I ran PBEsol calculations in GPAW 26.7.0 for 12 crystals of space group P-6m2. The table gives their density, volume per atom and density of states near the Fermi level. Unlike the other columns, the mean atomic mass is fixed by the formula.

| crystal | density (g/cm³) | volume per atom (Å³) | mean atomic mass (u) | DOS within 0.2 eV of the Fermi level (states/eV per atom) |
|---|---|---|---|---|
| AgAu4Sn | 15.4 | 18.2 | 169 | 0.2 |
| AgAu2Sb | 12.1 | 21.4 | 156 | 0.4 |
| AlAgAu4 | 15.1 | 16.9 | 154 | 0.3 |
| Pd4Bi3Sb | 11.3 | 21.6 | 147 | 0.5 |
| TaCu6W | 12.1 | 12.8 | 93 | 0.8 |
| Zr4AlIn | 6.8 | 20.7 | 84 | 1.0 |
| CoNiRu2 | 11.1 | 12.0 | 80 | 1.1 |
| LaZnNi4 | 8.5 | 14.3 | 73 | 0.7 |
| MgGa5 | 5.6 | 18.4 | 62 | 0.4 |
| Ni2AsP | 7.1 | 13.0 | 56 | 0.5 |
| V6SiGe | 6.4 | 13.1 | 51 | 1.3 |
| Mn4AlGaC2 | 6.6 | 10.7 | 43 | 0.6 |

For density, AgAu4Sn is at the top with 15.4 g/cm³. MgGa5 is at the bottom with 5.6 g/cm³. Crystals with a higher density mostly have a higher mean atomic mass as well. It is a tendency, not a strict rule. LaZnNi4 is one case that doesn't fit. Its density of 8.5 g/cm³ is higher than the 6.8 g/cm³ of Zr4AlIn. Its mean atomic mass of 73 u is lower than the 84 u of Zr4AlIn. Why is Zr4AlIn less dense than LaZnNi4, although its atoms are heavier? The volume per atom explains it fully. For Zr4AlIn it is 20.7 Å³, and for LaZnNi4 it is 14.3 Å³. Density is mean atomic mass over volume per atom, so the larger volume more than offsets the larger mass. With 11.3 g/cm³ and 11.1 g/cm³, Pd4Bi3Sb and CoNiRu2 are close in density. In mean atomic mass they are not, at 147 u against 80 u.